Crystals of two elements and their computed density, mean nearest-neighbour distance and Fermi velocity

For 6 crystals of two elements, we calculated density, mean nearest-neighbour distance and Fermi velocity with OFR2 as implemented in VASP, and the results are collected below.

<table>
<tr><th>crystal</th><th>density (g/cm³)</th><th>mean nearest-neighbour distance (Å)</th><th>mean Fermi velocity (×10⁵ m/s)</th></tr>
<tr><td>CdPt (P4/mmm)</td><td>15.2</td><td>2.842</td><td>10.18</td></tr>
<tr><td>Cu3Ge (I4/mmm)</td><td>8.9</td><td>2.582</td><td>8.54</td></tr>
<tr><td>LaN2 (I4/mmm)</td><td>6.6</td><td>1.700</td><td>4.62</td></tr>
<tr><td>VRu3 (Cu3Au type)</td><td>11.0</td><td>2.663</td><td>4.44</td></tr>
<tr><td>NbC (WC type)</td><td>7.6</td><td>2.268</td><td>3.61</td></tr>
<tr><td>VNi3 (I4/mmm)</td><td>8.7</td><td>2.463</td><td>2.79</td></tr>
</table>

The ranking by density and the ranking by mean nearest-neighbour distance are identical for every crystal in the table. Looking at the mean nearest-neighbour distance, CdPt sits at the top with 2.842 Å, while LaN2 is at the bottom with 1.700 Å.